# Crystals that contain tin: calculated density of states near the Fermi level and density

This table gives the density of states near the Fermi level and density of 8 crystals that contain tin. Every value was computed with PBE+D3(BJ) using GPAW 26.7.0.

```
crystal     structure  DOS within 0.2 eV of the Fermi level (states/eV per atom)  density (g/cm³)
ZrSnS4           C2/m                                                      0.089              4.2
TiSnS4           C2/m                                                      0.167              4.0
Ta2SnS6          C2/m                                                      0.216              6.3
TiTaSnS6         P3m1                                                      0.272              5.1
HfSnTe2S2          Pm                                                      0.276              6.3
MoSnTe2Se2      P-6m2                                                      0.308              7.3
NbSnS4           P2/m                                                      0.444              4.5
PtSn2          I4/mmm                                                      0.525             11.2
```

Among all entries, PtSn2 shows the highest density of states near the Fermi level (0.525 states/eV per atom) and ZrSnS4 the lowest (0.089 states/eV per atom). Density of states near the Fermi level and density tend to rise together here: where the density of states near the Fermi level is higher, the density is usually higher too. For NbSnS4 (density of states near the Fermi level 0.444 states/eV per atom, density 4.5 g/cm³) and Ta2SnS6 (density of states near the Fermi level 0.216 states/eV per atom, density 6.3 g/cm³), the tendency fails: the higher density of states near the Fermi level belongs to NbSnS4, yet its density is lower.